Using Quantum ESPRESSO 7.5 with PBEsol, the distance to the site's neighbours, change in volume per atom and maximum atomic spin moment were calculated for 6 boron-doped crystals that contain nitrogen, and the results are collected in the table below.

```
crystal     crystal structure                     defect  mean distance to neighbours (Å)  change in volume (%)  max. spin moment of an atom (μB)
Si3N4                   I-43d  B-doped, cell of 28 atoms                            1.602                −2.578                             0.064
Si2GeN4                 I-42d  B-doped, cell of 28 atoms                            1.596                −2.552                             0.078
CrN                    I4/mmm  B-doped, cell of 32 atoms                            2.024                −0.030                             1.863
Ti3CrN4                P4/mmm  B-doped, cell of 32 atoms                            2.127                 1.113                             1.903
Si3Sn3N8                   Pm  B-doped, cell of 28 atoms                            1.628                −2.554                             0.147
Si2Ge3SnN8               Imm2  B-doped, cell of 28 atoms                            2.040                 0.780                             0.219
```

Crystals with a larger distance to the site's neighbours mostly have a larger maximum atomic spin moment as well, although this is a tendency and not a strict rule. B-doped Si3N4 and B-doped Si2GeN4 go against this tendency. B-doped Si3N4 has the larger distance to the site's neighbours of the two (1.602 Å against 1.596 Å), but its maximum atomic spin moment (0.064 μB) is smaller than that of B-doped Si2GeN4 (0.078 μB).

Looking at the distance to the site's neighbours, the two ends of the range are B-doped Ti3CrN4 with 2.127 Å and B-doped Si2GeN4 with 1.596 Å. Although the distance to the site's neighbours of B-doped CrN (2.024 Å) is almost equal to that of B-doped Si2Ge3SnN8 (2.040 Å), the maximum atomic spin moment differs clearly: 1.863 μB against 0.219 μB.